Crystals that contain germanium and their calculated density of states near the Fermi level and mean nearest-neighbour distance

I ran revPBE calculations in GPAW for 9 crystals that contain germanium, and the table gives the resulting density of states near the Fermi level and mean nearest-neighbour distance.

```
crystal    structure  DOS within 0.2 eV of the Fermi level (states/eV per atom)  mean nearest-neighbour distance (Å)
Si2GeC           R3m                                                        0.2                                 2.06
GeSn2C           R3m                                                        0.2                                 2.36
PtGe     zinc blende                                                        0.4                                 2.45
GePb2C           R3m                                                        0.3                                 2.46
Si4Ge3          C2/m                                                        0.3                                 2.52
TaGe     zinc blende                                                        0.9                                 2.55
MoGe2         I4/mmm                                                        0.3                                 2.70
W2Ge          I4/mmm                                                        0.8                                 2.74
Ge3Sn4          C2/m                                                        0.5                                 2.95
```

Crystals with a higher density of states near the Fermi level tend to have a larger mean nearest-neighbour distance as well, although the trend is not strict. An exception is PtGe: its density of states near the Fermi level (0.4 states/eV per atom) is higher than that of Si4Ge3 (0.3 states/eV per atom), yet its mean nearest-neighbour distance (2.45 Å) is smaller than that of Si4Ge3 (2.52 Å). For the 3 crystals that contain carbon, the density of states near the Fermi level averages 0.2 states/eV per atom. The remaining crystals average 0.5 states/eV per atom.